## Mean nearest-neighbour distance, surface energy and density of states near the Fermi level of films with (001) faces that contain aluminium

For 10 films with (001) faces that contain aluminium, the table gives the mean nearest-neighbour distance, surface energy and density of states near the Fermi level as calculated in GPAW at the PBEsol level.

| crystal | crystal structure | film | mean nearest-neighbour distance (Å) | surface energy (J/m²) | DOS within 0.2 eV of the Fermi level (states/eV per atom) |
|---|---|---|---|---|---|
| Li9Al4(001) | C2/m | 10.3 Å | 2.698 | 0.756 | 0.31 |
| Al(001) | fcc | 10.0 Å | 2.842 | 1.095 | 0.45 |
| Al2Cu(001) | Immm | 12.4 Å | 2.657 | 1.135 | 0.32 |
| AlAu(001) | Pnma | 6.3 Å | 2.557 | 1.298 | 0.34 |
| Al12W(001) | Im-3 | 11.3 Å | 2.692 | 1.362 | 0.40 |
| AlAu2(001) | I4/mmm | 8.8 Å | 2.723 | 1.400 | 0.31 |
| MnAlGe(001) | P4/nmm | 5.8 Å | 2.603 | 1.427 | 0.43 |
| AlCoRu(001) | Cmcm | 6.4 Å | 2.436 | 2.078 | 1.27 |
| AlCo(001) | P2_13 | 4.5 Å | 2.339 | 2.158 | 0.68 |
| Al2CoNi(001) | P2_1 | 13.7 Å | 2.373 | 2.726 | 0.70 |

Compared pair by pair, the crystal whose surface energy is higher usually has the higher density of states near the Fermi level too. AlAu2(001) and Al(001) run counter to this tendency. The surface energy of AlAu2(001) (1.400 J/m²) exceeds that of Al(001) (1.095 J/m²), whereas the density of states near the Fermi level of AlAu2(001) (0.31 states/eV per atom) is lower than that of Al(001) (0.45 states/eV per atom).